Computed density and volume per atom for crystals of two elements

For 14 crystals of two elements, the density and volume per atom were calculated with PBE using VASP 6.6.1. The results are tabulated below.

```
crystal             density (g/cm³)  volume per atom (Å³)
HfBr (zinc blende)              7.8                 27.47
MnSb (P4/mmm)                   7.6                 19.32
Sn2O (Pn-3m)                    6.0                 23.49
B4F (C2/m)                      2.6                  7.95
HfB4 (P6/mmm)                   4.2                 17.44
K3Ge (Cu3Au type)               1.9                 42.19
La5O (P6/mmm)                   7.0                 28.20
Al2Si (Cmmm)                    2.5                 18.35
Bi3O (ReO3 type)                8.7                 30.77
Sb5Se (F-43m)                   6.8                 28.11
Zn4O (P31m)                     4.7                 19.57
TiTl (WC type)                  9.9                 21.17
GeSe5 (P4)                      3.4                 38.19
Hf2H3 (Pmmm)                    8.3                 14.43
```

The highest density in the table was found for TiTl, at 9.9 g/cm³. The lowest density was that of K3Ge, at 1.9 g/cm³. No clear relation between the volume per atom and the density was seen in this table. For the densities, the mean atomic mass in u was divided by the volume per atom in Å³. Multiplying by 1.6605 converted the result to g/cm³.